Each row is one of 13 sheets that contain tantalum. The columns hold the work function and density of states near the Fermi level. We calculated them in CP2K with optB88-vdW. The structures used here come from an earlier relaxation with PBE+D3(BJ).

\begin{tabular}{lrrr}
\hline
crystal & form & work function (eV) & DOS within 0.2 eV of the Fermi level (states/eV per atom) \\
\hline
Ta2PdSe6 & 2 layers & 5.1 & 0.1 \\
TaNbPdS6 & single layer & 5.7 & 0.2 \\
Ta2PdSe5 & 2 layers & 5.2 & 0.2 \\
Zr3TaSe8 & 2 layers & 5.3 & 0.3 \\
ZrHfTaSe6 & 2 layers & 5.1 & 0.3 \\
ZrHfTaS6 & single layer & 5.5 & 0.3 \\
Zr2HfTaS8 & single layer & 5.6 & 0.3 \\
TaWS4 & single layer & 6.0 & 0.4 \\
TaS2 & 3 layers & 5.3 & 0.5 \\
Ta2WS6 & single layer & 6.2 & 0.5 \\
TaMoSe4 & 2 layers & 5.6 & 0.6 \\
TaTe2 & single layer & 3.9 & 0.7 \\
TaSe2 & 3 layers & 5.6 & 0.8 \\
\hline
\end{tabular}

TaSe2 has the highest density of states near the Fermi level in the table, at 0.8 states/eV per atom. Ta2PdSe6 has the lowest density of states near the Fermi level, at 0.1 states/eV per atom. There is no clear link between the work function and the density of states near the Fermi level here.